For 8 crystals of space group Pmc2_1, I calculated the mean nearest-neighbour distance, lattice parameter c and density of states near the Fermi level with PBEsol, using Quantum ESPRESSO 7.5. The values are collected below.

```
crystal   mean nearest-neighbour distance (Å)  c (Å)  DOS within 0.2 eV of the Fermi level (states/eV per atom)
CoNiGe2                                2.3112   5.24                                                       0.34
NiPtSiGe                               2.3394   5.41                                                       0.25
TiPdSi2                                2.4404   6.53                                                       0.43
PdPtSiSn                               2.4565   5.77                                                       0.25
ZrTaSi2                                2.5299   6.68                                                       0.42
ZrVSi2                                 2.4866   6.55                                                       0.65
ZrNbSi2                                2.5346   6.71                                                       0.46
CoAgSi2                                2.3195   5.38                                                       0.37
```

Along ZrVSi2 0.65 states/eV per atom, ZrNbSi2 0.46 states/eV per atom, ZrTaSi2 0.42 states/eV per atom, where a single element moves down its group, each step gives a smaller density of states near the Fermi level. Crystals with a higher density of states near the Fermi level tend to have a larger lattice parameter c as well, although the trend is not strict. An exception is CoAgSi2: its density of states near the Fermi level (0.37 states/eV per atom) is higher than that of PdPtSiSn (0.25 states/eV per atom), yet its lattice parameter c (5.38 Å) is smaller than that of PdPtSiSn (5.77 Å).